# Comparison of point defects in crystals that contain nickel by density of states near the Fermi level, distance to the site's neighbours and change in volume per atom

All values below come from PBE calculations in VASP and give the density of states near the Fermi level, distance to the site's neighbours and change in volume per atom of 16 point defects in crystals that contain nickel.

```
crystal	crystal structure	defect	DOS within 0.4 eV of the Fermi level (states/eV per atom)	mean distance to neighbours (Å)	change in volume (%)
NiO	I4/mmm	6.25% Fe, +2.4% biaxial strain in the (001) plane	0.624	2.1223	0.5
NiB	Cmcm	8.33% Cu	0.348	2.2159	0.9
Ni3S2	R32	25% Cl, −3% biaxial strain in the (0001) plane	0.652	2.3417	2.5
CoNi3Si4	R3	Mn-doped, cell of 32 atoms	0.347	2.3847	0.2
Ni3Sn2Sb2	C2/m	25% Si, −1% biaxial strain in the (001) plane	0.411	2.4564	-2.7
AlNi	P4/mmm	6.25% Fe, −1% biaxial strain in the (001) plane	0.469	2.4881	-0.3
NiPt4Si5	P3m1	20% Al	0.372	2.5336	0.4
FeNi3	Cu3Au type	12.5% Zn	0.843	2.5356	0.4
VNiSi	P-62m	11.1% Sb	0.947	2.5414	3.3
AlNiCuRu	F-43m	Fe-doped, cell of 32 atoms	0.949	2.5514	0.2
NiPtSi2	Pmc2_1	25% Cu	0.318	2.6065	1.3
Ni2Ge	P6_3/mmc	25% Cd	0.659	2.6367	4.4
Ni3PtSi4	Pmc2_1	12.5% Sn	0.292	2.6754	4.7
CoNiPt2Si4	Pm	12.5% Ag, +0.5% biaxial strain in the (001) plane	0.289	2.6771	0.4
Ni8Si3Ge	Pm	6.25% Au	0.443	2.6792	3.2
ScNiSi	Pnma	25% Hf	0.556	2.9815	-0.4
```

In this set, distances to the site's neighbours do not follow densities of states near the Fermi level in any clear way.